The table lists the mean nearest-neighbour distance and maximum zone-centre phonon frequency without LO shift of 13 crystals that contain nitrogen, calculated with SevenNet-l3i5 in SevenNet. The column of mean atomic mass is derived from the chemical formula alone.

```
crystal,structure,mean nearest-neighbour distance (Å),"max. phonon at Γ, no LO shift (cm⁻¹)",mean atomic mass (u)
Hf4Al2CN,P-3m1,2.43,530.55,99
CeN,rock salt,2.52,189.31,77
CdSnN2,P3m1,2.12,630.86,65
AlIn5N6,Cm,2.08,605.07,57
AlIn4N5,R3m,2.10,720.53,56
Cr2WMoN4,P3m1,2.09,728.48,55
ZrMoN2,R-3m,2.25,426.87,54
ZrN,rock salt,2.31,452.28,53
ZrTiMo2N4,P4mm,2.11,671.28,48
ZrTi2Mo3N6,P3m1,2.13,602.85,47
Sc4InN5,C2/m,2.25,607.13,36
Ti2NbCr2N5,R3m,2.09,651.35,36
YSc6AlN8,Pm,2.19,680.78,31
```

On the whole, the mean nearest-neighbour distance is smaller where the maximum zone-centre phonon frequency without LO shift is higher, although the tendency is not strict. An exception is seen for YSc6AlN8 and AlIn5N6: YSc6AlN8 has the higher maximum zone-centre phonon frequency without LO shift of the two (680.78 cm⁻¹ against 605.07 cm⁻¹), yet its mean nearest-neighbour distance is larger (2.19 Å against 2.08 Å). The mean nearest-neighbour distance is largest for CeN, with 2.52 Å, and smallest for AlIn5N6, with 2.08 Å.